Carbon-doped crystals, calculated distance to the site's neighbours, density of states near the Fermi level and change in volume per atom

Calculations with r2SCAN in VASP gave the distance to the site's neighbours, density of states near the Fermi level and change in volume per atom shown here. The set covers 19 carbon-doped crystals.

```
crystal   crystal structure                     defect  mean distance to neighbours (Å)  DOS within 0.4 eV of the Fermi level (states/eV per atom)  change in volume (%)
Si4GeSn3              P-43m  C-doped, cell of 32 atoms                           2.0185                                                      0.046                 -3.93
Fe2N                  P-31m  C-doped, cell of 27 atoms                           1.9710                                                      0.601                 -1.09
KCu4S3               P4/mmm  C-doped, cell of 32 atoms                           1.8982                                                      0.449                 -0.85
ReB2               P6_3/mmc  C-doped, cell of 24 atoms                           1.7862                                                      0.174                 -0.58
Mn2B                 I4/mcm  C-doped, cell of 24 atoms                           2.1224                                                      0.980                 -0.43
B3PN2                  P3m1  C-doped, cell of 24 atoms                           1.6292                                                      0.040                 -0.22
In2PN                   R3m  C-doped, cell of 28 atoms                           2.2354                                                      0.130                 -0.11
W3MoN4                P-6m2  C-doped, cell of 24 atoms                           2.1858                                                      0.493                  0.06
TaWN2                 P-6m2  C-doped, cell of 36 atoms                           2.2046                                                      0.376                  0.16
TaN               NiAs type  C-doped, cell of 36 atoms                           2.1978                                                      0.187                  0.18
TaNb2N3                Cmcm  C-doped, cell of 24 atoms                           2.2037                                                      0.242                  0.30
TaNb3N4                  Cm  C-doped, cell of 24 atoms                           2.2288                                                      0.252                  0.38
NbN               NiAs type  C-doped, cell of 36 atoms                           2.2371                                                      0.314                  0.45
Zr3N2                  R-3c  C-doped, cell of 30 atoms                           2.3058                                                      0.462                  0.55
ScTaN2             P6_3/mmc  C-doped, cell of 32 atoms                           2.2075                                                      0.140                  0.58
Ti2N               P4_2/mnm  C-doped, cell of 24 atoms                           2.1019                                                      0.478                  0.76
Ba3NaN             P6_3/mmc  C-doped, cell of 30 atoms                           2.7749                                                      0.695                  0.97
Na2BrN                P-6m2  C-doped, cell of 32 atoms                           1.2087                                                      0.274                  1.27
LuH2               fluorite  C-doped, cell of 24 atoms                           2.1876                                                      0.130                  4.16
```

Top of the range in density of states near the Fermi level: C-doped Mn2B, 0.980 states/eV per atom. Bottom: C-doped B3PN2, 0.040 states/eV per atom. No clear trend links the density of states near the Fermi level to the distance to the site's neighbours here.